We calculated the volumes per atom of 9 crystals of space group R3m with PBE, using VASP. The table shows the results. The mean atomic mass is taken from the formula, so it is not an output of the calculations.

| crystal | volume per atom (Å³) | mean atomic mass (u) |
|---|---|---|
| NbC | 14.106 | 52.46 |
| Zr3C2 | 15.790 | 59.54 |
| AlBP2 | 16.174 | 24.93 |
| CoNiSi2Sb2 | 17.288 | 69.55 |
| Ti2AlPt2P | 17.425 | 90.64 |
| In2SbN | 24.843 | 91.35 |
| Mn2PBr | 25.436 | 55.19 |
| GePbBiP | 31.945 | 129.95 |
| ZrZnSb2 | 32.353 | 100.03 |

The volume per atom ranges from 14.106 Å³ for NbC to 32.353 Å³ for ZrZnSb2. Crystals with a higher mean atomic mass mostly have a larger volume per atom as well. Compared with Mn2PBr, CoNiSi2Sb2 has a higher mean atomic mass (69.55 u against 55.19 u) but a smaller volume per atom (17.288 Å³ against 25.436 Å³), which runs against the trend. Although Ti2AlPt2P and In2SbN are close in mean atomic mass (90.64 u against 91.35 u), their volumes per atom are clearly apart: 17.425 Å³ for Ti2AlPt2P and 24.843 Å³ for In2SbN.